## Crystals that contain titanium compared by bulk moduli

The table below lists the bulk moduli of 15 crystals that contain titanium, as calculated with LDA in the unnamed plane-wave code. The mean atomic mass follows from the formula of each crystal and is not among the calculated results.

```
crystal         structure  bulk modulus (GPa)  mean atomic mass (u)
TiNb                 Cmmm                 155                  70.4
TiAs             P6_3/mmc                 138                  61.4
PbTiO3   cubic perovskite                 206                  60.6
TiCo3               Pm-3m                 262                  56.2
Ti2InN           P6_3/mmc                 154                  56.1
TiCo            CsCl type                 210                  53.4
NiTi            CsCl type                 191                  53.3
Ti2Cu              I4/mmm                 148                  53.1
FeTi            CsCl type                 226                  51.9
Ti2GaC           P6_3/mmc                 161                  44.4
Ti3Al            P6_3/mmc                 129                  42.6
TiS                  R-3m                 154                  40.0
TiS                 P-6m2                 165                  40.0
Ti2N             P4_2/mnm                 233                  36.6
TiO2             I4_1/amd                 191                  26.6
```

Knowing the mean atomic mass of a crystal in this table tells us little about its bulk modulus. Compare TiCo and Ti2Cu. Their mean atomic mass is almost equal, at 53.4 u and 53.1 u, whereas the bulk modulus is 210 GPa for the one and 148 GPa for the other.